The table lists the substitution energy, distance to the site's neighbours and change in volume per atom of 14 point defects in crystals that contain tin, calculated with PBEsol in VASP 6.6.1.

| crystal | crystal structure | defect | substitution energy (eV) | mean distance to neighbours (Å) | change in volume (%) |
|---|---|---|---|---|---|
| SnSb | rock salt | Mg-doped, cell of 32 atoms | -0.2 | 3.0150 | -0.590 |
| Ba2ZrSnO6 | P4/mmm | Sr-doped, cell of 30 atoms | 0.3 | 2.9071 | -0.633 |
| ZrHfSn2S8 | C2/m | Se-doped, cell of 24 atoms | 0.3 | 2.7073 | 0.691 |
| MgCdSn2P4 | I-4 | Sb-doped, cell of 32 atoms | 2.3 | 2.6970 | 2.148 |
| Si3Ge3SnC | Pmm2 | Bi-doped, cell of 32 atoms | 0.7 | 2.6958 | 0.731 |
| Si3Sn | P-4m2 | Sb-doped, cell of 32 atoms | 0.5 | 2.5918 | -0.252 |
| SnGeSiC | P6_3mc | Ga-doped, cell of 32 atoms | 0.2 | 2.3881 | -0.167 |
| SiSn | P3m1 | Co-doped, cell of 24 atoms | 1.1 | 2.3453 | -2.244 |
| Cu2ZnSnSe4 | I-42m | Ni-doped, cell of 32 atoms | 0.4 | 2.3082 | -0.460 |
| Si6Ge5Sn | P3m1 | Co-doped, cell of 36 atoms | 1.5 | 2.2479 | -0.969 |
| Cd2GeSnO6 | R3 | In-doped, cell of 40 atoms | 2.3 | 2.1223 | 3.852 |
| SnSiO4 | C222_1 | Bi-doped, cell of 24 atoms | 2.3 | 2.1169 | 2.508 |
| Si3SnO8 | Pmmm | Ag-doped, cell of 36 atoms | 10.2 | 2.0100 | 3.509 |
| Si2Ge3SnN8 | Pm | Ga-doped, cell of 28 atoms | 2.9 | 1.9209 | 2.645 |

Of the crystals listed, Mg-doped SnSb has the largest distance to the site's neighbours, at 3.0150 Å, and Ga-doped Si2Ge3SnN8 the smallest, at 1.9209 Å. On the whole, the substitution energy is lower where the distance to the site's neighbours is larger, although the tendency is not strict. One departure from this is found for Sb-doped MgCdSn2P4 compared with Ni-doped Cu2ZnSnSe4. The distance to the site's neighbours is larger for Sb-doped MgCdSn2P4 (2.6970 Å against 2.3082 Å), but the substitution energy is higher (2.3 eV against 0.4 eV). Among the 8 crystals that contain silicon, the distance to the site's neighbours averages 2.2896 Å, against 2.6261 Å among the others. All defects are taken as neutral. Their energies refer to exchange of atoms with the pure elements.